### A table of degree of spin polarisation near the Fermi level and net spin moment per atom for crystals that contain rhodium

Here we summarize PBEsol calculations in FLEUR MaX-R8.1 of the degree of spin polarisation near the Fermi level and net spin moment per atom for 13 crystals that contain rhodium. The structures used here come from an earlier relaxation with PBE. Only the mean atomic mass is not a calculated result. It is obtained from the chemical formula.

```
crystal    structure  degree of spin polarisation (%)  mean atomic mass (u)  net moment per atom (μB)
Fe5CuRh4        P4/m                             76.3                    75                       1.9
Fe5CoRh4        P4/m                             74.8                    75                       2.1
Fe5Rh4Ir        P4/m                             72.5                    88                       2.1
Co3Rh           Cmmm                             57.1                    70                       1.4
Co2NiRh         Pmm2                             40.0                    70                       1.2
Mn2Ni3Rh3      P-4m2                             38.2                    74                       0.8
NiCuRh          I4mm                             35.9                    75                       0.4
Fe3RhN         Pm-3m                             32.8                    57                       1.7
CoRh           P-3m1                             20.8                    81                       0.9
MnCoRh6        P-6m2                             18.6                    91                       0.1
Al2CoRh       P4/mmm                             15.5                    54                       0.0
CoRh            C2/m                              5.8                    81                       1.0
CoRhRu2        P-6m2                              4.1                    91                       0.3
```

Of all the crystals listed, Fe5CuRh4 has the highest degree of spin polarisation near the Fermi level (76.3 %) and CoRhRu2 the lowest (4.1 %). As a rule, the net spin moment per atom is larger where the degree of spin polarisation near the Fermi level is higher, with some exceptions. Compare NiCuRh and CoRh (C2/m). The degree of spin polarisation near the Fermi level is higher for NiCuRh (35.9 % against 5.8 %), but the net spin moment per atom of NiCuRh is smaller (0.4 μB against 1.0 μB), contrary to the trend. If we split the table, the 4 crystals that contain iron come to a mean degree of spin polarisation near the Fermi level of 64.1 %, compared with 26.2 % for the remaining ones.